## Calculated band gaps for crystals of space group Cm that contain oxygen

Using FLEUR with PBE, we calculated the band gaps of 15 crystals of space group Cm that contain oxygen. The table summarises these values. The mean atomic mass is not a calculated result. It follows directly from the chemical formula. It is worth remembering that not all crystals considered here are known to be makeable. Calculations of this kind cannot settle that, and some exist only on paper.

| crystal | mean atomic mass (u) | band gap (eV) |
|---|---|---|
| BaSrTi2O6 | 41.7 | 2.4 |
| MgZn6CdO8 | 41.1 | 0.8 |
| MgZn2O3 | 33.8 | 1.4 |
| Zn3CdO4 | 46.6 | 0.4 |
| MgZnSi2O6 | 24.2 | 3.2 |
| MgZn3O4 | 35.6 | 1.3 |
| MgZnCd4O6 | 52.9 | 0.0 |
| La3LuO6 | 68.8 | 3.9 |
| MgZnCd2O4 | 47.3 | 0.6 |
| MgZnO2 | 30.4 | 1.9 |
| ScAlGa2O6 | 30.7 | 2.7 |
| SrCaSnPbO6 | 55.0 | 1.0 |
| La3YO6 | 60.2 | 3.9 |
| MgMnSO | 31.8 | 0.4 |
| MgZn5O6 | 37.3 | 1.1 |

BaSrTi2O6 and MgZn6CdO8 have nearly the same mean atomic mass (41.7 u and 41.1 u), yet their values of band gap differ clearly: 2.4 eV against 0.8 eV. For this set of crystals, the mean atomic mass and the band gap vary without any clear link between them. The mean band gap is 0.5 eV among the 4 crystals that contain cadmium and 2.1 eV among the rest.